## Gallium vacancies and their calculated defect formation energy and outward shift of the neighbours

Calculated values of the defect formation energy and outward shift of the neighbours are reported for 12 gallium vacancies. All calculations were performed with UPET 0.3.1 at the PET-OMat-S+D3(BJ) level.

| crystal | crystal structure | defect | defect formation energy (eV) | mean outward shift of neighbours (Å) |
|---|---|---|---|---|
| Sc3GaO6 | R-3 | Ga vacancy, cell of 39 atoms | 9.7 | 0.115 |
| Ga2CdO4 | spinel | Ga vacancy, cell of 27 atoms | 8.8 | 0.238 |
| AlGaO3 | R32 | Ga vacancy, cell of 39 atoms | 8.8 | 0.137 |
| AlGaIn2N4 | I-42m | Ga vacancy, cell of 31 atoms | 7.0 | 0.333 |
| AlGaInP3 | C2 | Ga vacancy (site 1 of 2), cell of 35 atoms | 4.2 | -0.314 |
| GaP | wurtzite | Ga vacancy, −1.5% biaxial strain in the (0001) plane, cell of 35 atoms | 3.5 | -0.226 |
| Al3Ga2AsP4 | R3m | Ga vacancy (next to 3 As and 1 P), cell of 29 atoms | 3.3 | -0.307 |
| Ga3InS4 | P3m1 | Ga vacancy (site 2 of 3), cell of 31 atoms | 3.2 | -0.053 |
| Ga2AsP | R3m | Ga vacancy (next to 3 As and 1 P), cell of 27 atoms | 3.1 | -0.331 |
| GaAlSb2 | P3m1 | Ga vacancy (site 2 of 3), cell of 35 atoms | 2.1 | -0.327 |
| AlGa3Sb4 | Pmm2 | Ga vacancy (site 2 of 2), cell of 31 atoms | 1.9 | -0.387 |
| Ga3InTe4 | P3m1 | Ga vacancy (site 2 of 3), cell of 31 atoms | 1.8 | -0.531 |

As a general tendency, crystals whose defect formation energy is higher also have a larger outward shift of the neighbours. One counterexample is found in the Ga vacancy in Sc3GaO6, whose defect formation energy is higher than that of the Ga vacancy in AlGaIn2N4 (9.7 eV against 7.0 eV) while its outward shift of the neighbours is smaller (0.115 Å against 0.333 Å). Among the crystals listed, the Ga vacancy in AlGaIn2N4 exhibits the largest outward shift of the neighbours, at 0.333 Å, while the Ga vacancy in Ga3InTe4 exhibits the smallest, at -0.531 Å.